The formation energy, density and volume per atom given here for 15 crystals of the CsCl type are results of SevenNet-0 calculations carried out with SevenNet 0.13.0.

```
crystal  formation energy (eV/atom)  density (g/cm³)  volume per atom (Å³)
BaCa                         -0.015            2.835                  52.0
YMg                          -0.110            3.417                  27.5
GaSn                          0.040            6.555                  23.9
LiAg                         -0.221            5.905                  16.1
TaRu                         -0.346           14.548                  16.1
TiPd                         -0.528            7.959                  16.1
WMo                          -0.025           14.458                  16.1
InNi                         -0.115            9.243                  15.6
LiAu                         -0.523           10.971                  15.4
AlPd                         -0.888            7.586                  14.6
NiAg                          0.311            9.883                  14.0
NiMo                          0.050            9.557                  13.4
NiPt                         -0.054           15.854                  13.3
LiCu                          0.024            4.640                  12.6
BeNi                         -0.484            6.362                   8.8
```

A formation energy of 0.311 eV/atom is calculated for NiAg, the highest value in the table. The lowest, -0.888 eV/atom, belongs to AlPd. No clear relation between the formation energy and the density is seen in this table. In the series LiCu 0.024 eV/atom, LiAg -0.221 eV/atom, LiAu -0.523 eV/atom, one element moves down its group at each step, and the formation energy falls each time.